**Computed band gaps of crystals that contain oxygen**

For 11 crystals that contain oxygen, the table gives the band gaps that GPAW 26.7.0 yields at the r2SCAN+D3(BJ) level. A relaxation with PBE precedes these calculations and fixes the structures. The formula alone fixes the mean atomic mass, so the calculations do not affect it.

```
crystal,mean atomic mass (u),band gap (eV)
NaInO (half-Heusler),51,0.000
MgZn2CdO4 (P3m1),41,0.963
BaSnO3 (cubic perovskite),61,1.065
AlIn3O6 (Cm),47,1.886
SnO2 (P3_221),50,2.373
SiGeSnO6 (P1),35,3.489
GeO2 (R32),35,3.801
AlGaO3 (R3c),29,4.332
Li4H3BrO3 (P2_1/m),14,5.130
Li8H6BrClO6 (Pm),12,5.173
Si2CO6 (C222),18,6.586
```

Crystals with a larger band gap mostly have a lower mean atomic mass. SnO2 and MgZn2CdO4 run against this tendency: SnO2 has the larger band gap of the two (2.373 eV against 0.963 eV), yet its mean atomic mass, 50 u, is higher than that of MgZn2CdO4, 41 u. Si2CO6 shows the largest band gap in the table (6.586 eV), while NaInO shows the smallest (0.000 eV).